## Summary of volume per atom, formation energy and density for crystals that contain zinc

The following table gives the volume per atom, formation energy and density of 8 crystals that contain zinc, as calculated in VASP with PBEsol. Unlike the other columns, the mean atomic mass comes from the formula alone, not from the calculations.

```
crystal,volume per atom (Å³),formation energy (eV/atom),mean atomic mass (u),density (g/cm³)
MgZn3 (P6_3/mmc),15.448,-0.0536,55,5.92
Zn7Mo (Fm-3m),14.141,-0.0076,69,8.13
ZnIn2SnO4 (P-3m1),15.912,-1.1019,60,6.23
Y6ZnGaC2 (Fm-3m),22.314,-0.3847,69,5.15
LaTaZn2N4 (I-4m2),12.922,-0.5894,63,8.14
ZnHg3TeSe2S (Pm),27.721,-0.2438,123,7.37
ZnCd3Te4 (Amm2),32.576,-0.3722,114,5.82
MgZnBiSbN4 (I-4m2),12.325,0.2094,60,8.02
```

Of the crystals in the table, ZnCd3Te4 has the largest volume per atom, at 32.576 Å³, and MgZnBiSbN4 has the smallest, at 12.325 Å³. In most cases, a larger volume per atom goes together with a lower density. One exception: ZnHg3TeSe2S has a larger volume per atom than MgZn3 (27.721 Å³ against 15.448 Å³), while the density of ZnHg3TeSe2S is higher (7.37 g/cm³ against 5.92 g/cm³). ZnHg3TeSe2S is denser than MgZn3 even though it has the larger volume per atom. The reason is that its atoms are heavier on average, with a mean atomic mass of 123 u against 55 u. Since density is mean atomic mass divided by volume per atom, the heavier atoms more than make up for the extra volume. Calculations of this kind do not show whether all of these crystals can be made, and some of them exist only on paper.